The table lists the mean nearest-neighbour distance and density of 11 crystals that contain indium. All values were calculated with PBE in CP2K.

| crystal | structure | mean nearest-neighbour distance (Å) | density (g/cm³) |
|---|---|---|---|
| AlIn3As4 | Amm2 | 2.59 | 4.9 |
| NaInO2 | R-3m | 2.30 | 5.4 |
| In4Sb2AsP | P222 | 2.72 | 5.2 |
| InP | zinc blende | 2.59 | 4.5 |
| AlIn5Sb3N3 | Pm | 2.30 | 5.6 |
| GaInCu2O4 | P2/m | 1.93 | 6.0 |
| Sc2GaIn3Cu6O12 | P-31m | 1.94 | 5.5 |
| Al3InSb2As2 | Fmm2 | 2.58 | 4.3 |
| In3AsP2 | Imm2 | 2.60 | 4.8 |
| Sc2GaInN4 | R-3m | 2.24 | 6.0 |
| Ti3InC | Pm-3m | 2.30 | 5.9 |

The largest mean nearest-neighbour distance belongs to In4Sb2AsP, with 2.72 Å. The smallest mean nearest-neighbour distance belongs to GaInCu2O4, with 1.93 Å. The density and the mean nearest-neighbour distance tend to move in opposite directions. A crystal with a higher density usually has a smaller mean nearest-neighbour distance. In4Sb2AsP does not fit the trend when compared with Al3InSb2As2. It has the higher density of the two (5.2 g/cm³ and 4.3 g/cm³). However, its mean nearest-neighbour distance is larger (2.72 Å and 2.58 Å). Ti3InC and Sc2GaIn3Cu6O12 are also an exception. Ti3InC has the higher density (5.9 g/cm³ against 5.5 g/cm³), but its mean nearest-neighbour distance is larger (2.30 Å against 1.94 Å).

With PBE, volumes usually come out slightly too large. As a result, densities are slightly too low.